Refractive index at 589 nm and extinction coefficient at 193 nm of crystals of three elements

For 15 crystals of three elements, we calculated the refractive index at 589 nm and extinction coefficient at 193 nm with TASK as implemented in VASP 6.6.1. The calculations used structures that had previously been relaxed with HSE06.

| crystal | structure | refractive index at 589 nm | extinction coefficient at 193 nm |
|---|---|---|---|
| SiC2N4 | Pn-3m | 1.6 | 1.51 |
| MgSiO3 | R-3 | 1.6 | 0.00 |
| Mg5HgO6 | P-6m2 | 1.6 | 0.18 |
| MgSiO3 | Cmcm | 1.7 | 0.00 |
| YAlO3 | cubic perovskite | 1.9 | 0.36 |
| LaAlO3 | cubic perovskite | 2.0 | 0.47 |
| Mg3BN3 | P4/mmm | 2.1 | 0.39 |
| Al2TeS2 | I4_1md | 2.2 | 1.17 |
| PbTiO3 | P4mm | 2.3 | 1.00 |
| TiSnO3 | P4mm | 2.4 | 1.11 |
| Ga2TeS2 | I4_1md | 2.4 | 1.45 |
| CaAg2S2 | P-3m1 | 2.6 | 1.43 |
| MgSiAs2 | I-42d | 2.9 | 2.46 |
| CuBSe2 | I-42d | 3.0 | 1.41 |
| BeGeP2 | I-42d | 3.2 | 3.05 |

Separating the 7 crystals that contain oxygen from the rest gives mean extinction coefficient at 193 nm values of 0.45 and 1.61, respectively. In most cases, the crystals with the higher extinction coefficient at 193 nm also have the higher refractive index at 589 nm. A departure from this pattern appears for SiC2N4 and PbTiO3. The extinction coefficient at 193 nm is higher for SiC2N4 (1.51) than for PbTiO3 (1.00), yet the refractive index at 589 nm is lower for SiC2N4 (1.6) than for PbTiO3 (2.3).